# Computed outward shift of the neighbours, maximum shift of a host atom and defect formation energy across point defects in crystals that contain zirconium

The table below lists the outward shift of the neighbours, maximum shift of a host atom and defect formation energy of 10 point defects in crystals that contain zirconium. All values were calculated with PET-OMat-S in UPET.

| crystal | crystal structure | defect | mean outward shift of neighbours (Å) | max. shift of a host atom (Å) | defect formation energy (eV) |
|---|---|---|---|---|---|
| ZrHfC2 | R-3m | Hf-on-Zr antisite, cell of 28 atoms | -0.014 | 0.01 | -0.17 |
| Zr2Co2SbP | R3m | Sb vacancy, cell of 23 atoms | 0.029 | 0.07 | 4.89 |
| Zr6CN3 | R3 | N vacancy (site 1 of 3), cell of 29 atoms | 0.068 | 0.10 | 3.61 |
| ZrNbC2 | R-3m | Nb vacancy, cell of 27 atoms | 0.089 | 0.10 | 6.12 |
| ZrTiSiGe | Pm | Ti vacancy (site 4 of 4), cell of 31 atoms | -0.061 | 0.14 | 2.38 |
| ZrTiO4 | Pnc2 | Ti-on-Zr antisite, cell of 24 atoms | -0.089 | 0.15 | 1.43 |
| Zr4CoAu | I422 | Co-on-Au antisite, cell of 24 atoms | -0.110 | 0.16 | 0.23 |
| ZrSeO | P4/nmm | Zr vacancy, cell of 23 atoms | 0.210 | 0.24 | 7.53 |
| SrZrN2 | R-3m | Zr vacancy, cell of 27 atoms | 0.305 | 0.32 | 10.40 |
| ZrSiO4 | I4_1/a | Si-on-Zr antisite, cell of 24 atoms | -0.047 | 0.36 | 6.16 |

Crystals with a higher defect formation energy tend to have a larger outward shift of the neighbours as well. The Si-on-Zr antisite in ZrSiO4 and the N vacancy in Zr6CN3 go against this tendency: the Si-on-Zr antisite in ZrSiO4 has the higher defect formation energy (6.16 eV against 3.61 eV), yet its outward shift of the neighbours is smaller, -0.047 Å against 0.068 Å. The defect formation energy spans from -0.17 eV for the Hf-on-Zr antisite in ZrHfC2 to 10.40 eV for the Zr vacancy in SrZrN2.

The defect energies are given for neutral defects, with atoms exchanged with the pure elements.